For 9 point defects in crystals that contain aluminium, the distance to the site's neighbours, change in volume per atom and density of states near the Fermi level were calculated in the unnamed plane-wave code with HSE06, and the table collects the results.

```
crystal,crystal structure,defect,mean distance to neighbours (Å),change in volume (%),DOS within 0.4 eV of the Fermi level (states/eV per atom)
Al,I4/mmm,"Pb-doped, cell of 36 atoms",2.99,3.0,0.348
TaNb3Al12,P2/m,"Ge-doped, cell of 32 atoms",2.82,0.0,0.148
AlRu,CsCl type,"Cd-doped, cell of 32 atoms",2.74,1.6,0.461
Al2Cu,I4/mcm,12.5% Cd,2.70,4.2,0.286
AlNi,CsCl type,"Pt-doped, cell of 32 atoms",2.61,0.6,0.277
Al2Pd,antifluorite,12.5% Pt,2.55,0.0,0.339
Al3AsN2,I-4m2,"20% Se, −0.75% biaxial strain in the (001) plane",2.39,1.0,0.090
Zr2Al4C5,R-3m,"N-doped, cell of 33 atoms",2.05,-1.0,0.065
AlB2,P6/mmm,"P-doped, cell of 72 atoms",1.86,2.5,0.118
```

Of all entries, the density of states near the Fermi level was highest for Cd-doped AlRu (0.461 states/eV per atom) and lowest for N-doped Zr2Al4C5 (0.065 states/eV per atom). Crystals with a larger distance to the site's neighbours mostly had a higher density of states near the Fermi level as well. One exception was Ge-doped TaNb3Al12: its distance to the site's neighbours was larger than that of Al2Pd with 12.5% Pt (2.82 Å against 2.55 Å), yet its density of states near the Fermi level was lower (0.148 states/eV per atom against 0.339 states/eV per atom).